Crystals of space group Immm: mean nearest-neighbour distance and formation energy

Here we have calculated the mean nearest-neighbour distance and formation energy for 9 crystals of space group Immm, using r2SCAN+rVV10 as the method and the unnamed code as the program, and collected the results in a table.

| crystal | mean nearest-neighbour distance (Å) | formation energy (eV/atom) |
|---|---|---|
| Al2InFe3Co6 | 2.431 | -0.25 |
| CoNi2Si6 | 2.298 | -0.43 |
| HfTa6C7 | 2.229 | -0.82 |
| ZrTa6C7 | 2.228 | -0.81 |
| Ta6NbC7 | 2.222 | -0.75 |
| Mg2NiO3 | 2.084 | -2.43 |
| BaSrCu6O8 | 2.014 | -1.34 |
| BaSrNi6O8 | 1.953 | -1.47 |
| Ir3SiO8 | 1.852 | -1.40 |

As a rule of thumb for this table, a higher formation energy mostly comes with a larger mean nearest-neighbour distance, even if not every pair of crystals follows it. The comparison of Ta6NbC7 with HfTa6C7 goes against the trend. Although Ta6NbC7 has the higher formation energy of the two, -0.75 eV/atom rather than -0.82 eV/atom, its mean nearest-neighbour distance is smaller: 2.222 Å against 2.229 Å. It can also help to split the table into groups. The 4 crystals that contain oxygen have a mean formation energy of -1.66 eV/atom, while the rest have a mean of -0.61 eV/atom. These results do not tell us whether all of the crystals can really be made. Some of them have so far appeared only in calculations.